Table of ionisation energy, electron affinity and minimum direct gap for sheets that contain sulfur

Below are the ionisation energy, electron affinity and minimum direct gap of 12 sheets that contain sulfur. These were computed, not measured. We used optB88-vdW as run in SIESTA. We did not relax the structures here. That had been done earlier with PBE+D3(BJ).

```
crystal,form,ionisation energy (eV),electron affinity (eV),minimum direct gap (eV)
SnS2,4 layers,6.7,5.395,1.6
ZrSnS4,single layer,6.6,6.396,0.8
Zr3HfS8,2 layers,6.4,5.440,1.0
In2SeS,single layer,6.3,4.574,1.8
SnP2S6,single layer,6.2,4.917,1.2
WMo2S6,single layer,6.1,4.415,1.7
HfS3,single layer,6.0,4.922,1.2
GaS,3 layers,5.9,3.958,2.0
Ga2SeS,2 layers,5.8,3.944,1.9
MoSeS,2 layers,5.4,4.267,1.5
WSeS,4 layers,5.3,4.445,1.8
Pt2Se3S,single layer,5.0,4.717,0.8
```

We saw a tendency in the table. Where the electron affinity was larger, the minimum direct gap was mostly smaller. SnS2 went against this. Its electron affinity was larger than that of Pt2Se3S (5.395 eV against 4.717 eV). Yet its minimum direct gap was larger: 1.6 eV against 0.8 eV. SnS2 and Zr3HfS8 had nearly the same electron affinity, 5.395 eV and 5.440 eV. Their minimum direct gap differed clearly: 1.6 eV against 1.0 eV.